### Results for films with (010) faces: minimum direct gap, ionisation energy and electron affinity

The minimum direct gap, ionisation energy and electron affinity of 13 films with (010) faces were obtained from WC calculations performed with SIESTA and are collected in the table. The geometries used were obtained from a preceding relaxation with r2SCAN.

| crystal | crystal structure | film | minimum direct gap (eV) | ionisation energy (eV) | electron affinity (eV) |
|---|---|---|---|---|---|
| Na5LiC6(010) | Imm2 | 12.1 Å | 3.452 | 4.48 | 1.03 |
| Sn2Te5(010) | C2/m | 10.7 Å | 0.449 | 4.53 | 4.10 |
| Ge2Sb2Te5(010) | Cm | 12.0 Å | 0.615 | 4.55 | 4.01 |
| In3SbAsP(010) | Cm | 8.9 Å | 1.068 | 4.81 | 3.74 |
| Sc2Ge2Te4Se(010) | Cm | 8.6 Å | 1.152 | 4.81 | 3.90 |
| Ge2TeSe(010) | Cm | 10.1 Å | 1.036 | 4.91 | 4.06 |
| AlGaInAs3(010) | Imm2 | 6.2 Å | 0.765 | 5.00 | 4.70 |
| Al3GaIn2As3P3(010) | Cm | 6.1 Å | 0.596 | 5.16 | 4.61 |
| ZnSnAsP(010) | Cc | 4.1 Å | 1.332 | 5.20 | 4.15 |
| MgZnO2(010) | Pmc2_1 | 5.6 Å | 2.289 | 5.33 | 3.04 |
| CuPbAsO4(010) | P-1 | 11.4 Å | 2.097 | 5.62 | 3.53 |
| Li2TiO3(010) | C2/c | 12.8 Å | 1.894 | 6.25 | 4.36 |
| ScTaO4(010) | P2/c | 17.0 Å | 4.003 | 6.75 | 2.79 |

A tendency is observed for the minimum direct gap to be smaller where the electron affinity is larger. Not every pair fits. For Li2TiO3(010) the electron affinity is 4.36 eV and the minimum direct gap is 1.894 eV. For Ge2Sb2Te5(010) they are 4.01 eV and 0.615 eV. The minimum direct gap of Li2TiO3(010) is larger, although its electron affinity is larger.